The table covers 7 crystals of space group I-42d. For each one it lists the formation energy and band gap, as calculated in VASP with r2SCAN.

| crystal | formation energy (eV/atom) | band gap (eV) |
|---|---|---|
| GaAgO2 | −1.351 | 0.37 |
| KGaTe2 | −0.812 | 1.80 |
| ZnSiAs2 | −0.281 | 1.43 |
| ZnSiSb2 | −0.018 | 0.81 |
| InSn3 | 0.086 | 0.00 |
| SnPb3 | 0.087 | 0.00 |
| ZnSiBi2 | 0.197 | 0.00 |

Compare band gap and formation energy and you find that the larger the band gap, the lower the formation energy, in most but not all cases. A counterexample is ZnSiAs2, which has a larger band gap than GaAgO2 (1.43 eV against 0.37 eV) and still a formation energy that is higher (−0.281 eV/atom against −1.351 eV/atom). Here is a clean trend down a group: ZnSiAs2 −0.281 eV/atom, ZnSiSb2 −0.018 eV/atom, ZnSiBi2 0.197 eV/atom. The formation energy rises with each step. The highest formation energy in the table belongs to ZnSiBi2, at 0.197 eV/atom, and the lowest to GaAgO2, at −1.351 eV/atom.